Mean nearest-neighbour distance and density: results for crystals that contain nickel

For 12 crystals that contain nickel, we calculated mean nearest-neighbour distance and density with MEAM in LAMMPS 22 Jul 2025. The results are in the table.

```
crystal             mean nearest-neighbour distance (Å)  density (g/cm³)
NiPt3 (C2/c)                                     2.6828             18.9
Ni3Pt (C2/m)                                     2.5077             12.9
Ni3Pt (C2/c)                                     2.5337             12.8
Ni3Pt (Cmmm)                                     2.5460             12.7
NiCu2 (Immm)                                     2.5237              8.9
NiCu (Fdd2)                                      2.5050              8.9
Co2Ni5 (Immm)                                    2.4861              8.9
CoNi (Imma)                                      2.4946              8.9
Fe3Co2Ni7 (P2/m)                                 2.5054              8.6
MnNi3 (Cu3Au type)                               2.5180              8.5
FeNi (P4/mmm)                                    2.4894              8.3
Fe4Co3Ni (Cmmm)                                  2.4666              8.2
```

Where the mean nearest-neighbour distance is larger, the density is usually higher too. The trend fails for MnNi3 and Co2Ni5. MnNi3 has the larger mean nearest-neighbour distance of the two, 2.5180 Å against 2.4861 Å. Still, its density is lower, at 8.5 g/cm³ against 8.9 g/cm³.

For the 4 crystals that contain platinum, the density averages 14.3 g/cm³. The remaining crystals average 8.7 g/cm³. The density is highest for NiPt3, with 18.9 g/cm³, and lowest for Fe4Co3Ni, with 8.2 g/cm³. Compare Ni3Pt (C2/m) and Fe3Co2Ni7. Their mean nearest-neighbour distance is almost the same, 2.5077 Å and 2.5054 Å, but the density differs: 12.9 g/cm³ against 8.6 g/cm³.